### A comparison of minimum direct gaps in crystals that contain selenium

For this report, 9 crystals that contain selenium were studied. Their minimum direct gaps, as calculated with PBEsol+D3(BJ) in GPAW 26.7.0, are shown in the table. For the relaxation of the crystal structures, HSE06 was used, a different method from the one behind these values. The mean atomic mass does not come from the calculations, since it is fixed by the chemical formula.

| crystal | structure | mean atomic mass (u) | minimum direct gap (eV) |
|---|---|---|---|
| ZnCuAgSiSe4 | I-4 | 73 | 0.27 |
| Cu2SiSeS2 | Imm2 | 50 | 0.37 |
| Na3AsSe4 | I-43m | 57 | 0.61 |
| CdAg2SiSe2S2 | C2 | 72 | 0.69 |
| Mg2Cd3Te3Se2 | Cm | 93 | 0.99 |
| Na3SbSe4 | I-43m | 63 | 1.04 |
| Na3PSe4 | I-43m | 52 | 1.19 |
| GeSe2 | P4_12_12 | 77 | 1.46 |
| ZnAl2Se4 | I-42m | 62 | 1.98 |

Comparing the minimum direct gap with the mean atomic mass does not show a clear pattern in this table.

Calculations like these do not show whether all of these crystals can actually be made, and some of them exist only on paper.